# Computed maximum atomic spin moment and gap between filled and empty levels for point defects in crystals that contain iodine

Listed below are the maximum atomic spin moment and gap between filled and empty levels of 13 point defects in crystals that contain iodine, as calculated with HSE06@PBE using GPAW. The structures used here were obtained from a previous relaxation with PBEsol.

```
crystal	crystal structure	defect	max. spin moment of an atom (μB)	gap between filled and empty levels (eV)
SrLi4Se2I2	P4/mmm	I vacancy (4-fold site), cell of 35 atoms	0.0	0.669
RbCdH2I3O	Cc	N-doped, cell of 32 atoms	0.3	2.999
Li2IBr	P3m1	Br vacancy, cell of 35 atoms	0.0	1.120
NaI	rock salt	I vacancy, cell of 31 atoms	0.0	0.462
CdI2	–	14.3% Al, sheet	0.3	0.892
RbPb2I5	I4/mcm	5% Se	0.3	1.100
Rb2ICl	P4/mmm	Te-doped, cell of 32 atoms	0.3	1.564
Ca2IN	R-3m	Ca vacancy, cell of 27 atoms	0.2	0.519
Na3LiI4	P-43m	Cd-doped, cell of 32 atoms	0.2	0.751
CsI3	Pnma	Te-doped, cell of 32 atoms	0.2	0.919
KI	Immm	6.25% Te, −2.25% biaxial strain in the (110) plane	0.3	1.196
KNaI2	R-3m	Te-doped, cell of 28 atoms	0.3	1.144
LiIO3	P6_3	16.7% N	0.3	1.691
```

In general, a larger gap between filled and empty levels is accompanied by a larger maximum atomic spin moment. This trend is not followed by the Br vacancy in Li2IBr and CdI2 with 14.3% Al. For the Br vacancy in Li2IBr, the gap between filled and empty levels is 1.120 eV and the maximum atomic spin moment is 0.0 μB, while for CdI2 with 14.3% Al they are 0.892 eV and 0.3 μB. Thus the gap between filled and empty levels of the Br vacancy in Li2IBr is larger, but its maximum atomic spin moment is smaller. The 3 crystals that contain rubidium have a mean gap between filled and empty levels of 1.888 eV, whereas the mean for the remaining crystals is 0.936 eV. The largest gap between filled and empty levels in the table is found for N-doped RbCdH2I3O, at 2.999 eV, and the smallest for the I vacancy in NaI, at 0.462 eV.